I run r2SCAN calculations in the unnamed code for 9 crystals that contain iridium, and the table shows the resulting maximum atomic spin moments. The structures come from an earlier relaxation with PBEsol, not with the method used here. The column with the mean atomic mass needs no calculation beyond the formula.

| crystal | structure | mean atomic mass (u) | max. spin moment of an atom (μB) |
|---|---|---|---|
| HfNbVIrO8 | Pmmm | 53.5 | 1.085 |
| NbVIr2O8 | Pmmm | 54.7 | 0.862 |
| Co6PdIr | Pmm2 | 81.5 | 2.025 |
| Co3Ir | P-6m2 | 92.3 | 1.991 |
| MnCrIr6Si8 | R3 | 92.8 | 2.205 |
| Co3Rh2Ir | Cm | 95.8 | 2.106 |
| MnCoIr | Imma | 102.0 | 3.989 |
| NiIr4 | R-3m | 165.5 | 0.627 |
| Ni2Pt3Ir5 | Cm | 166.4 | 0.892 |

Here the mean atomic mass and the maximum atomic spin moment seem unrelated, at least in any way the table makes clear.